**Table of band gap and surface energy for films that contain oxygen**

This memo reports band gap and surface energy for 11 films that contain oxygen. All values come from r2SCAN calculations in the unnamed code.

| crystal | crystal structure | film | band gap (eV) | surface energy (J/m²) |
|---|---|---|---|---|
| CsRbO2(100) | Imm2 | 8.4 Å | 1.416 | 0.4 |
| TiO2(11-20) | P6_222 | 6.7 Å | 3.162 | 0.6 |
| Cu2O(111) | Pn-3m | 4.9 Å | 0.975 | 1.0 |
| PbO2(010) | Pbcn | 5.9 Å | 0.753 | 1.1 |
| Ca4P2O(100) | I4/mmm | 6.8 Å | 0.000 | 1.1 |
| MgCuO3(0001) | R-3 | 4.6 Å | 0.000 | 1.2 |
| HfO2(110) | Pca2_1 | 7.2 Å | 4.420 | 1.7 |
| ZrO2(100) | P2_1/c | 10.1 Å | 4.011 | 1.7 |
| Hf2N2O(100) | C2/m | 11.1 Å | 2.243 | 1.8 |
| GeO2(001) | rutile | 8.7 Å | 1.367 | 2.2 |
| Ti6NO(10-11) | P-31c | 8.0 Å | 0.000 | 2.4 |

These results do not tie the surface energy to the band gap in any consistent way.